**Calculated density of states near the Fermi level and Fermi velocity of crystals with the Heusler structure**

This table collects our PBE results for the density of states near the Fermi level and Fermi velocity of 11 crystals with the Heusler structure. We run all calculations in CP2K. We relax the crystal structures with PBEsol before these calculations.

| crystal | DOS within 0.2 eV of the Fermi level (states/eV per atom) | mean Fermi velocity (×10⁵ m/s) |
|---|---|---|
| Ni2OsSi | 1.05 | 2.13 |
| TaRuGe2 | 1.62 | 2.28 |
| AlRu2Mo | 0.90 | 2.52 |
| Ti2AlMo | 0.70 | 3.21 |
| MnNi2Si | 0.65 | 4.16 |
| MnNi2Ge | 0.63 | 4.24 |
| MnNi2Sn | 0.62 | 4.70 |
| VRuGe2 | 0.41 | 5.09 |
| TaNb2W | 1.00 | 6.42 |
| ZrAlCu2 | 0.31 | 7.28 |
| Ag2AuSn | 0.27 | 11.26 |

The density of states near the Fermi level ranges from 0.27 states/eV per atom for Ag2AuSn to 1.62 states/eV per atom for TaRuGe2. Sorting the rows by density of states near the Fermi level shows that the Fermi velocity mostly drops along the way, so a higher density of states near the Fermi level tends to mean a lower Fermi velocity. TaNb2W and MnNi2Si go against this tendency. The density of states near the Fermi level of TaNb2W is higher (1.00 states/eV per atom against 0.65 states/eV per atom), yet its Fermi velocity is higher (6.42 ×10⁵ m/s against 4.16 ×10⁵ m/s).